# Crystals of space group P3_1 that contain fluorine compared by lattice parameter c and net spin moment per atom

For 12 crystals of space group P3_1 that contain fluorine, the lattice parameter c and net spin moment per atom below were computed with PBE+U using VASP.

| crystal | c (Å) | net moment per atom (μB) |
|---|---|---|
| FeCu2OF5 | 13.90 | 0.33 |
| VFeO2F4 | 13.27 | 0.21 |
| Na2VOF5 | 14.02 | 0.00 |
| VFeOF5 | 13.42 | 0.25 |
| VCrO2F4 | 13.27 | 0.38 |
| VCoO2F4 | 13.26 | 0.17 |
| Li2VOF5 | 13.42 | 0.00 |
| VCoOF5 | 13.40 | 0.38 |
| VMnOF5 | 13.78 | 0.62 |
| VAg2OF5 | 14.82 | 0.00 |
| CrHg2OF5 | 14.35 | 0.33 |
| VMnO2F4 | 13.34 | 0.50 |

The lattice parameter c ranges from 13.26 Å for VCoO2F4 to 14.82 Å for VAg2OF5. Sorting by net spin moment per atom gives no clear order in lattice parameter c.